Crystals of space group Pm-3m that contain silicon: lattice parameter a and density

For 8 crystals of space group Pm-3m that contain silicon, the lattice parameter a and density were calculated with PBE using CP2K 2026.2 and are given below. Unlike the other columns, the mean atomic mass is derived directly from the formula rather than calculated.

```
crystal   a (Å)  mean atomic mass (u)  density (g/cm³)
AlFe3Si   4.197                  44.5             5.00
ZnNi3Si   4.200                  53.9             6.04
Sc3AlSi   4.973                  38.0             2.56
Ba3SiO    5.435                  91.2             4.72
CoRu3Si8  5.607                  48.9             5.53
NiRu3Si8  5.619                  48.9             5.49
Ba3SiS    5.993                  94.4             3.64
Ba3SiSe   6.168                 103.8             3.67
```

A general tendency is observed for the mean atomic mass and the lattice parameter a to rise together. An exception is formed by Ba3SiO and NiRu3Si8: Ba3SiO has the higher mean atomic mass (91.2 u against 48.9 u), yet its lattice parameter a is smaller (5.435 Å against 5.619 Å). Crystals that contain barium, 3 in number, average 5.865 Å in lattice parameter a, while the remaining crystals average 4.919 Å. In the series Ba3SiO 5.435 Å, Ba3SiS 5.993 Å, Ba3SiSe 6.168 Å, one element is replaced by the next one down its group, and the lattice parameter a rises at each step.